The table below lists the electron affinity and ionisation energy of 12 films with (11-20) faces, as calculated with r2SCAN+D3(BJ)-ATM in the unnamed code.

| crystal | crystal structure | film | electron affinity (eV) | ionisation energy (eV) |
|---|---|---|---|---|
| GaInF6(11-20) | R-3 | 10.3 Å | 5.890 | 10.110 |
| MgSnO3(11-20) | R-3 | 8.0 Å | 5.077 | 7.048 |
| Ga2SbP(11-20) | R3m | 8.3 Å | 3.926 | 5.074 |
| RbSbF6(11-20) | R-3 | 11.6 Å | 3.861 | 10.169 |
| Ga2SbAs(11-20) | P3m1 | 4.2 Å | 3.748 | 5.501 |
| MgZnO2(11-20) | R-3m | 7.5 Å | 3.638 | 4.880 |
| In4CdSb4S(11-20) | R3m | 4.5 Å | 3.626 | 5.088 |
| Li2TaNbO6(11-20) | R-3 | 5.2 Å | 3.348 | 7.200 |
| SiGe4Sn(11-20) | P3m1 | 8.3 Å, H-capped | 3.271 | 4.596 |
| KBrO3(11-20) | R3m | 14.8 Å | 2.340 | 6.722 |
| CuScO2(11-20) | R-3m | 8.0 Å | 1.662 | 4.137 |
| Ca2NCl(11-20) | R-3m | 10.9 Å | 1.367 | 3.009 |

In general, the electron affinity is larger where the ionisation energy is higher. Compare Li2TaNbO6(11-20) and Ga2SbP(11-20): the ionisation energy is higher for Li2TaNbO6(11-20) (7.200 eV against 5.074 eV), whereas the electron affinity of Li2TaNbO6(11-20) is smaller (3.348 eV against 3.926 eV). This does not follow the tendency.